**Values of formation energy and lattice parameter a in crystals of space group Pmc2_1 that contain platinum**

The formation energy and lattice parameter a in this table rest on calculations with PBE in Quantum ESPRESSO 7.5 and cover 6 crystals of space group Pmc2_1 that contain platinum.

| crystal | formation energy (eV/atom) | a (Å) |
|---|---|---|
| NbAl3Pt2 | -0.6486 | 4.156 |
| PtIrGe2 | -0.4275 | 3.723 |
| Pt2SiGe | -0.5495 | 3.683 |
| NiPtGe2 | -0.3849 | 3.605 |
| PdPtSi2 | -0.5970 | 3.550 |
| NiPtSi2 | -0.5764 | 3.499 |

The formation energy and the lattice parameter a show no clear relation in this table. Of all entries, NbAl3Pt2 has the largest lattice parameter a (4.156 Å) and NiPtSi2 the smallest lattice parameter a (3.499 Å).